# Computed ionisation energy, minimum direct gap and electron affinity of films with (100) faces

The table lists the ionisation energy, minimum direct gap and electron affinity of 18 films with (100) faces, which we calculate with PBE in VASP 6.6.1. Before these calculations, we relax the crystal structures with LDA.

| crystal | crystal structure | film | ionisation energy (eV) | minimum direct gap (eV) | electron affinity (eV) |
|---|---|---|---|---|---|
| BeGaAgS3(100) | P-1 | 14.6 Å | 6.21 | 0.946 | 5.301 |
| Cs2TiIBrCl4(100) | I4mm | 7.4 Å | 6.25 | 1.599 | 4.672 |
| Ga2O3(100) | – | 12 Å, Ga at the surface | 6.95 | 2.465 | 4.492 |
| ZnO(100) | P4_2/mnm | 11.1 Å | 5.49 | 1.041 | 4.453 |
| Ga3AsP2(100) | I-4m2 | 7.7 Å | 5.12 | 1.567 | 4.098 |
| Li2Bi2Se3S(100) | Imm2 | 14.0 Å | 4.79 | 0.795 | 4.019 |
| Ga2S3(100) | Imm2 | 12.6 Å | 5.98 | 1.968 | 4.008 |
| HfTiO4(100) | I-4m2 | 5.8 Å | 6.56 | 2.880 | 3.936 |
| ZnHg4Te5(100) | Imm2 | 6.7 Å | 4.83 | 0.987 | 3.847 |
| Li2LuCl5(100) | I4/m | 8.1 Å | 7.49 | 3.697 | 3.830 |
| Ge(100) | I4/mmm | 10.3 Å, H-capped | 4.47 | 0.716 | 3.757 |
| RbGaF4(100) | I-4m2 | 14.8 Å | 8.49 | 4.986 | 3.635 |
| AlGaO3(100) | C2/m | 11.5 Å | 6.70 | 3.336 | 3.368 |
| LiZrSiP(100) | P4/nmm | 3.5 Å | 3.74 | 0.414 | 3.356 |
| RbGaClF3(100) | – | 7 Å, Cl at the surface | 8.01 | 5.377 | 2.791 |
| RbGaBrF3(100) | – | 7 Å, Br at the surface | 6.99 | 4.274 | 2.719 |
| BaZrGe2(100) | Pmn2_1 | 3.9 Å | 2.71 | 0.179 | 2.549 |
| RbGaHF3(100) | – | 7 Å, H at the surface | 7.25 | 6.311 | 1.206 |

The table shows a tendency for the ionisation energy to increase with the minimum direct gap. A comparison of Ga3AsP2(100) and BeGaAgS3(100) runs against this tendency. Ga3AsP2(100) has the larger minimum direct gap of the two (1.567 eV against 0.946 eV), while its ionisation energy (5.12 eV) is lower than that of BeGaAgS3(100) (6.21 eV). The mean ionisation energy is 7.69 eV among the 4 crystals that contain fluorine and 5.52 eV among the others. RbGaF4(100) has the highest ionisation energy in the table (8.49 eV), and BaZrGe2(100) has the lowest ionisation energy (2.71 eV).